# Results for films with (11-20) faces that contain carbon: mean nearest-neighbour distance and work function

For 17 films with (11-20) faces that contain carbon, the mean nearest-neighbour distance and work function were calculated with PBE using Quantum ESPRESSO 7.5, and the table gives the results.

```
crystal            crystal structure    film  mean nearest-neighbour distance (Å)  work function (eV)
ZrC(11-20)                       R3m   6.6 Å                                 2.16                3.02
Nb2C(11-20)                CdI2 type   7.8 Å                                 2.12                3.40
TiMoC(11-20)                    P3m1   4.5 Å                                 2.04                3.53
Ti4CN3(11-20)                   R-3m   6.0 Å                                 2.01                3.54
HfSiC2(11-20)                   P3m1   5.0 Å                                 1.95                3.58
Nb2CO(11-20)                   P-6m2   4.5 Å                                 2.13                3.67
Nb2AlC(11-20)               P6_3/mmc   4.7 Å                                 2.28                3.69
Ti3NbAl2C2(11-20)               P3m1   4.6 Å                                 2.22                3.74
NbMoCN(11-20)                 P6_3mc   5.9 Å                                 2.07                3.79
TaNbC2(11-20)                  P-6m2   9.2 Å                                 2.17                3.92
Zr2CS(11-20)                P6_3/mmc   3.4 Å                                 2.26                3.99
TaMoCN(11-20)                   P3m1   4.4 Å                                 2.10                4.05
TaNbCN(11-20)                    R3m   4.7 Å                                 2.14                4.12
SiGeSn3C3(11-20)                 R3m   3.6 Å                                 1.93                4.29
MoSiC2(11-20)                    R3m   7.8 Å                                 1.89                4.58
WC(11-20)                    WC type  10.2 Å                                 2.15                4.65
SnGeSiC(11-20)                   R3m   5.7 Å                                 2.06                4.77
```

Nb2AlC(11-20) has the largest mean nearest-neighbour distance, 2.28 Å, while MoSiC2(11-20) has the smallest, 1.89 Å. Sorting by the mean nearest-neighbour distance leaves the work function without a clear pattern. For ZrC(11-20), the mean nearest-neighbour distance is 2.16 Å and the work function 3.02 eV. For TaNbC2(11-20), these are 2.17 Å and 3.92 eV, close in the first but not in the second.